The following 15 crystals that contain arsenic are shown with estimated Vickers hardness, Debye temperature and density. The calculations used PET-OMAD-S+D3(BJ) and were run in UPET.

| crystal | estimated Vickers hardness (GPa) | elastic Debye temperature (K) | density (g/cm³) |
|---|---|---|---|
| Al4AsP3 (P-43m) | 6.04 | 459 | 2.793 |
| Al3AsP2 (Imm2) | 5.97 | 446 | 2.916 |
| Al2AsP (P-4m2) | 5.76 | 419 | 3.151 |
| Al4Ga2AsP5 (Cm) | 6.35 | 437 | 3.270 |
| Al4As3P (Amm2) | 5.61 | 389 | 3.488 |
| Al2SbAs (P-4m2) | 4.92 | 317 | 4.145 |
| Al5In2As6P (Cm) | 4.94 | 321 | 4.321 |
| AlGaIn2As2P2 (Fmm2) | 4.76 | 299 | 4.790 |
| Ga4In4AsP7 (Pm) | 5.36 | 321 | 4.792 |
| Al3GaIn2Sb2As4 (C2) | 3.92 | 258 | 4.982 |
| AlGaInSbAs2 (C2) | 3.92 | 252 | 5.224 |
| Al2In4B2Sb3As5 (Pm) | 4.35 | 264 | 5.516 |
| In4As3P (Amm2) | 3.98 | 243 | 5.564 |
| In2SbAs (P-4m2) | 3.38 | 209 | 5.846 |
| GaIn2AsN2 (Imm2) | 6.50 | 333 | 6.545 |

Where the density is higher, the Debye temperature is mostly lower. Not every pair fits. For GaIn2AsN2 the density is 6.545 g/cm³, for Al3GaIn2Sb2As4 it is 4.982 g/cm³, so GaIn2AsN2 has the higher density. Its Debye temperature, 333 K, is still higher than that of Al3GaIn2Sb2As4, 258 K. Calculations of this kind do not show whether all of these crystals can be made. Some exist only on paper.